# Calculated Debye temperature and elastic constant C33 of crystals of three elements

Ran 14 crystals of three elements in MACE 0.3.16 with MACE-MPA-0+D3(BJ). The table lists the resulting Debye temperature and elastic constant C33.

```
crystal	elastic Debye temperature (K)	C33 (GPa)
Zr3Si3N8 (P-6)	279	239.9
Al3GaS6 (R3)	466	174.4
LaAlO3 (R-3c)	604	394.9
SnCO4 (I-4)	251	36.2
YGaO3 (P3m1)	361	79.6
NbInC2 (P6_3mc)	328	168.1
LiTaO3 (R3c)	522	252.0
PaYO4 (I4_1/amd)	432	423.0
AlInO3 (R3c)	602	228.7
SnSiO4 (I4_1md)	609	558.4
NaAgCl2 (P4/mmm)	214	63.7
Zn3CdO4 (R3m)	324	209.4
Sc4AlN5 (R-3m)	918	479.0
Sr2SiO4 (I4/mmm)	585	242.6
```

Crystals with a higher Debye temperature mostly have a higher elastic constant C33 too. Not without exceptions. One case that does not fit: AlInO3 against PaYO4. The Debye temperature of AlInO3 is higher (602 K against 432 K). Its elastic constant C33 is lower (228.7 GPa against 423.0 GPa). AlInO3 and SnSiO4 have nearly the same Debye temperature (602 K and 609 K). Their elastic constants C33 differ clearly: 228.7 GPa and 558.4 GPa.